**Crystals of space group P-6m2 that contain oxygen and their band gap, density and volume per atom**

Below you'll find the band gap, density and volume per atom of 9 crystals of space group P-6m2 that contain oxygen. Everything was calculated in SIESTA at the LDA level. Just to be clear, the mean atomic mass comes from the formula, not from the calculations.

| crystal | band gap (eV) | density (g/cm³) | mean atomic mass (u) | volume per atom (Å³) |
|---|---|---|---|---|
| In2CO | 0.000 | 7.070 | 64.41 | 15.1 |
| LiBiO2 | 1.141 | 6.633 | 61.98 | 15.5 |
| Y2CuAgO4 | 2.468 | 5.620 | 51.65 | 15.3 |
| Sc2CuAgO4 | 2.119 | 5.317 | 40.67 | 12.7 |
| Mg5HgO6 | 0.387 | 4.792 | 34.84 | 12.1 |
| MgCuO2 | 0.000 | 4.720 | 29.96 | 10.5 |
| Mg5CdO6 | 1.880 | 3.879 | 27.49 | 11.8 |
| Mg3ZnO4 | 2.517 | 3.875 | 25.29 | 10.8 |
| Mg5ZnO6 | 2.719 | 3.586 | 23.57 | 10.9 |

The range of volume per atom runs from 10.5 Å³ for MgCuO2 up to 15.5 Å³ for LiBiO2. There's a general trend here: the larger the volume per atom, the higher the mean atomic mass, more or less.

One exception is Mg5ZnO6 against MgCuO2: Mg5ZnO6 has the larger volume per atom (10.9 Å³ versus 10.5 Å³), but its mean atomic mass is lower, 23.57 u versus 29.96 u. Here's a clean series where only one element changes down the group: Mg5ZnO6 10.9 Å³, Mg5CdO6 11.8 Å³, Mg5HgO6 12.1 Å³. Volume per atom climbs at each step.